The table lists the band gaps of 14 crystals of space group R3, calculated with WC in GPAW. All structures used here had previously been relaxed with PBE. The mean atomic mass column is derived from the formula, not from the calculations.

```
crystal     band gap (eV)  mean atomic mass (u)
NaLiTaNbS6            0.9                 49.61
NaLiNb2O6             4.0                 31.17
CsLiNb2O6             3.9                 42.17
Cd2WGeO6              1.4                 57.73
Zr3Ge3N8              1.1                 43.12
Nb2PbO6               2.7                 54.33
MgZnGe2O6             2.7                 33.09
Pd4Se3S5              0.0                 68.57
Cd2GeSnO6             1.0                 51.22
Li2TaNbS6             0.8                 48.01
Li2NbAsO6             2.8                 27.77
Al3GaO6               4.5                 24.67
CaCdSn2O6             1.7                 48.59
Na2NbSbO6             2.7                 35.66
```

In terms of band gap, Al3GaO6 comes top with 4.5 eV and Pd4Se3S5 bottom with 0.0 eV. The band gap and the mean atomic mass tend to move in opposite directions across the table. Cd2WGeO6 does not follow this pattern: its mean atomic mass is higher than that of Li2TaNbS6 (57.73 u against 48.01 u), yet its band gap is larger (1.4 eV against 0.8 eV). The same departure is seen for Nb2PbO6 relative to Zr3Ge3N8, where Nb2PbO6 has the higher mean atomic mass (54.33 u against 43.12 u) and yet a band gap that is larger (2.7 eV versus 1.1 eV).

WC tends to give band gaps below the measured values.